Each row is one of 18 oxygen vacancies. The columns give maximum gap near the Fermi level and defect formation energy. Every value was calculated with LDA, using Quantum ESPRESSO.

```
crystal	crystal structure	defect	max. gap near the Fermi level (eV)	defect formation energy (eV)
TiO2	Pbcn	O vacancy, cell of 23 atoms	2.478	0.81
Ta2O5	Pbam	O vacancy (site 1 of 3), cell of 27 atoms	2.658	2.15
Hf3SnO8	P3m1	O vacancy (site 4 of 4), cell of 35 atoms	3.280	4.08
SiGeO4	Pc	O vacancy (site 1 of 4), cell of 23 atoms	4.450	4.20
Si3GeO8	C2	O vacancy (site 2 of 4), cell of 23 atoms	5.147	4.42
Ga3InGeO8	Cm	O vacancy (site 2 of 8), cell of 25 atoms	1.990	4.66
ScZnInO4	R3m	O vacancy (next to 3 In and 1 Zn), cell of 27 atoms	1.260	4.69
HfTiPb2O6	Pmm2	O vacancy (site 4 of 5), cell of 29 atoms	1.410	5.11
ScZnGaO4	R3m	O vacancy (next to 1 Ga and 3 Sc), cell of 27 atoms	2.024	5.63
BaSrTi2O6	Cm	O vacancy (site 3 of 4), cell of 29 atoms	2.115	5.63
La2Si3O9	P6_3/m	O vacancy (2-fold site), cell of 27 atoms	3.721	5.83
AlGaO3	C2/m	O vacancy (next to 3 Al and 1 Ga), cell of 29 atoms	2.611	5.86
Ba2SrTi3O9	P4mm	O vacancy (site 3 of 6), cell of 29 atoms	1.897	5.92
YScSi2O7	C2	O vacancy (site 3 of 4), cell of 32 atoms	3.852	6.13
Be5CdO6	Cm	O vacancy (site 5 of 6), cell of 35 atoms	2.713	6.30
Ta3NbO10	Pm	O vacancy (site 3 of 10), cell of 27 atoms	2.632	6.35
Ba3SrTa2O9	P-3m1	O vacancy (6-fold site), cell of 29 atoms	2.450	6.71
MgO	rock salt	O vacancy, cell of 53 atoms	2.725	7.45
```

The largest maximum gap near the Fermi level belongs to the O vacancy in Si3GeO8, at 5.147 eV. The smallest belongs to the O vacancy in ScZnInO4, at 1.260 eV. No clear trend links the defect formation energy to the maximum gap near the Fermi level here. The 4 crystals that contain silicon have a mean maximum gap near the Fermi level of 4.293 eV. The others average 2.303 eV.